Computed band gap, density and volume per atom for crystals that contain oxygen

I calculated the band gap, density and volume per atom of 8 crystals that contain oxygen with revTPSS in VASP, and the table below lists the results. The mean atomic mass is not a result of the calculations. It follows from the formula.

```
crystal           structure  band gap (eV)  density (g/cm³)  volume per atom (Å³)  mean atomic mass (u)
LaLuO3     cubic perovskite           1.54              8.3                  14.4                  72.4
KScHf2O6               Amm2           3.55              6.5                  13.8                  53.7
SrCaSn2O6             Fm-3m           1.62              5.7                  13.4                  46.1
As2O3                 P-3m1           0.68              5.7                  11.5                  39.6
LaAlO3     cubic perovskite           3.43              6.5                  10.9                  42.8
NaCrO2                 C2/m           1.96              4.4                  10.2                  26.7
GeO2               P4_2/mnm           1.87              6.2                   9.3                  34.9
LiBO2                P2_1/c           5.81              2.2                   9.2                  12.4
```

I get the smallest volume per atom for LiBO2 (9.2 Å³) and the largest volume per atom for LaLuO3 (14.4 Å³). Where the mean atomic mass is higher, the volume per atom is usually larger too. The rule is not strict. Compare LaAlO3 and As2O3. The mean atomic mass of LaAlO3 is higher (42.8 u against 39.6 u), and still its volume per atom is smaller (10.9 Å³ against 11.5 Å³).